### Results for point defects in crystals that contain silicon: distance to the site's neighbours and change in volume per atom

Using PET-MAD-S 1.6 in UPET 0.3.1, we computed the distance to the site's neighbours and change in volume per atom of 14 point defects in crystals that contain silicon. The table summarizes these results.

\begin{tabular}{lrrrr}
\hline
crystal & crystal structure & defect & mean distance to neighbours (Å) & change in volume (\%) \\
\hline
Si3C & Imm2 & 3.33\% B & 1.6752 & -2.316 \\
Si3Ge6Sn & Cm & B-doped, cell of 30 atoms & 2.1137 & -3.143 \\
Si4GeC3 & P-43m & Ga-doped, cell of 64 atoms & 2.1252 & 0.463 \\
Si2Ge3Sn & P3m1 & 5.56\% B & 2.1746 & -1.609 \\
Si & diamond & 1.85\% P & 2.3527 & -0.409 \\
ThPd2Si2 & I4/mmm & Ni-doped, cell of 25 atoms & 2.3819 & -1.129 \\
Si5GeSn2 & R3m & P-doped, cell of 48 atoms & 2.4936 & -0.093 \\
Pd2Si & P-62m & 11.1\% Ga & 2.5317 & 0.701 \\
Si3Ge & P-4m2 & In-doped, cell of 32 atoms & 2.5404 & 1.669 \\
AlCo2Si2 & P-3m1 & As-doped, cell of 45 atoms & 2.5894 & 0.574 \\
MgCdSi2As4 & I-4 & Sn-doped, cell of 40 atoms & 2.6456 & 1.501 \\
HfTi2TaSi8 & Pm & V-doped, cell of 24 atoms & 2.6517 & -1.094 \\
SiGe & zinc blende & 6.25\% Bi & 2.6886 & 2.674 \\
TiSi2 & Fddd & 8.33\% Hf & 2.7273 & 1.443 \\
\hline
\end{tabular}

We observe a positive trend between the distance to the site's neighbours and the change in volume per atom. Exceptions may occur. An exception appears for V-doped HfTi2TaSi8 and Pd2Si with 11.1% Ga. Their distances to the site's neighbours are 2.6517 Å and 2.5317 Å, so the distance to the site's neighbours of V-doped HfTi2TaSi8 is larger. Their changes in volume per atom are -1.094 % and 0.701 %, so the change in volume per atom of V-doped HfTi2TaSi8 is smaller.